Listed below are the calculated shear modulus, minimum direct gap and transverse speed of sound of 10 crystals of four elements. The calculations were done with PBE in VASP.

\begin{tabular}{lrrrr}
\hline
crystal & structure & shear modulus (GPa) & minimum direct gap (eV) & transverse speed of sound (km/s) \\
\hline
HfAl2PbO6 & P4/mmm & 118.9 & 2.989 & 3.73 \\
GaBPN & P3m1 & 116.8 & 0.425 & 5.19 \\
LaLuAl2O6 & R3 & 104.0 & 5.116 & 3.81 \\
Na2LiCo3O6 & C2/m & 85.3 & 0.930 & 4.18 \\
TaAg2SbO6 & R-3 & 80.6 & 1.702 & 3.12 \\
Sr6BiAsN2 & Fm-3m & 37.9 & 0.365 & 2.76 \\
Al3GaSb2As2 & Fmm2 & 33.5 & 0.488 & 2.82 \\
HfGeN2O & Cc & 32.6 & 3.340 & 2.41 \\
Sr2Li2AsP & Pmm2 & 28.0 & 0.693 & 2.84 \\
Cs2RbGaF6 & Fm-3m & 13.9 & 5.913 & 1.78 \\
\hline
\end{tabular}

Of all entries, Cs2RbGaF6 shows the largest minimum direct gap, at 5.913 eV, while Sr6BiAsN2 shows the smallest minimum direct gap, at 0.365 eV. No clear trend links the minimum direct gap to the transverse speed of sound in this table. The 3 crystals that contain arsenic have a mean minimum direct gap of 0.515 eV, compared with 2.916 eV for the remaining crystals. The calculations do not establish that every crystal listed can be made, and some of them exist only on paper.